The following table gathers 13 crystals of two elements, together with their elastic constant C11 and shear modulus as calculated at the PBEsol level in Quantum ESPRESSO.

```
crystal             C11 (GPa)  shear modulus (GPa)
K3Sb (Fm-3m)            18.70                 7.92
SrSi2 (P4_132)          84.06                30.55
GeS (rock salt)        199.06                54.01
VH2 (fluorite)         311.66                97.16
LaAs (rock salt)       169.84                42.33
LiCd3 (Cu3Au type)      63.32                16.97
GaBi (zinc blende)      61.04                21.07
CdSe2 (Pa-3)            80.56                19.32
Mo3Si (Pm-3n)          504.16               140.49
CoB (CsCl type)        580.15               141.68
TaMo2 (CdI2 type)      398.31               105.95
CuRu2 (CdI2 type)      480.91               120.14
TiTc (CsCl type)       381.91                83.88
```

As for the elastic constant C11, the two ends of the range are marked by CoB with 580.15 GPa and by K3Sb with 18.70 GPa. Crystals with a higher elastic constant C11 tend to have a higher shear modulus as well. Not every pair follows the trend. Compare LiCd3 and GaBi: the elastic constant C11 is 63.32 GPa for LiCd3 and 61.04 GPa for GaBi, while the shear modulus is 16.97 GPa and 21.07 GPa, so here the shear modulus is lower for the crystal whose elastic constant C11 is higher.